In this section we look at 11 point defects in crystals that contain cobalt, whose change in volume per atom and density of states near the Fermi level were calculated with PBE in VASP 6.6.1 and are given in the table below.

```
crystal	crystal structure	defect	change in volume (%)	DOS within 0.4 eV of the Fermi level (states/eV per atom)
Co	fcc	3.7% Ni	0.205	1.140
FeCoB	Fmmm	25% C	-0.170	0.881
Co2NiCu3	P-3m1	25% Pd	4.110	0.829
Co3S4	Fd-3m	6.25% Te	2.354	0.628
Al4CoNi3	Fmmm	6.25% Cd	1.924	0.522
AlCo	P4/mmm	Fe-doped, −0.5% biaxial strain in the (001) plane, cell of 32 atoms	0.206	0.484
Al2CoCu	P4/mmm	25% Ru	1.861	0.383
YGa5Co	P4/mmm	Sr-doped, cell of 28 atoms	2.074	0.350
Co3NiSi8	Pmmm	Cu-doped, cell of 24 atoms	1.346	0.211
Co2NiSi6	Immm	12.5% Cu	0.943	0.204
Sr2CoH6	Fm-3m	Bi-doped, cell of 36 atoms	1.682	0.203
```

Of the crystals in the table, Co with 3.7% Ni has the highest density of states near the Fermi level, 1.140 states/eV per atom, and Bi-doped Sr2CoH6 the lowest, 0.203 states/eV per atom. Within this set of crystals, the change in volume per atom and the density of states near the Fermi level vary without any clear connection between them.